The Fermi velocity and mean nearest-neighbour distance shown here for 7 crystals that contain silicon come from r2SCAN calculations run in VASP.

```
crystal  structure  mean Fermi velocity (×10⁵ m/s)  mean nearest-neighbour distance (Å)
MoSiC2        P3m1                            3.65                                1.933
Mo2SiC        R-3m                            4.19                                2.259
FeNi2Si    Heusler                            4.67                                2.429
Mo3Si        Fm-3m                            4.85                                2.675
TiPtSi2       Pmmm                            4.92                                2.590
TiTaSi2      P-6m2                            7.03                                2.660
BePt2Si    Heusler                            8.19                                2.554
```

Mean nearest-neighbour distance ranges from 1.933 Å for MoSiC2 to 2.675 Å for Mo3Si. The table shows a tendency for a larger mean nearest-neighbour distance to go along with a higher Fermi velocity. Compared with BePt2Si, Mo3Si has the larger mean nearest-neighbour distance (2.675 Å against 2.554 Å), yet its Fermi velocity, at 4.85 ×10⁵ m/s against 8.19 ×10⁵ m/s, is lower.